## Films with (001) faces that contain iron, calculated surface energy and mean nearest-neighbour distance

Listed are 12 films with (001) faces that contain iron with their surface energy and mean nearest-neighbour distance, as calculated with MEAM in LAMMPS.

| crystal | crystal structure | film | surface energy (J/m²) | mean nearest-neighbour distance (Å) |
|---|---|---|---|---|
| FeNi2(001) | I4/mmm | 10.6 Å | 2.09 | 2.474 |
| Al3Fe4(001) | I4/mmm | 9.8 Å | 1.36 | 2.496 |
| FeCo(001) | P2/c | 8.0 Å | 2.34 | 2.402 |
| MnFe2Co2(001) | C2/m | 9.1 Å | 2.18 | 2.395 |
| Fe2Co2Ni(001) | C2/m | 5.5 Å | 2.28 | 2.488 |
| Fe2Ni(001) | I4/mmm | 5.5 Å | 2.47 | 2.523 |
| Fe2Co3(001) | I4/mmm | 21.2 Å | 2.74 | 2.447 |
| Fe4Co(001) | I4/mmm | 7.1 Å | 2.52 | 2.468 |
| Fe3Ni2(001) | Immm | 13.3 Å | 2.19 | 2.462 |
| Fe2Co(001) | Fmmm | 18.1 Å | 2.41 | 2.444 |
| FeCo4(001) | Immm | 12.6 Å | 2.06 | 2.441 |
| Fe(001) | bcc | 5.7 Å | 2.51 | 2.466 |

The surface energy ranges from 1.36 J/m² for Al3Fe4(001) to 2.74 J/m² for Fe2Co3(001). There is no evident relation between the surface energy and the mean nearest-neighbour distance among the crystals listed.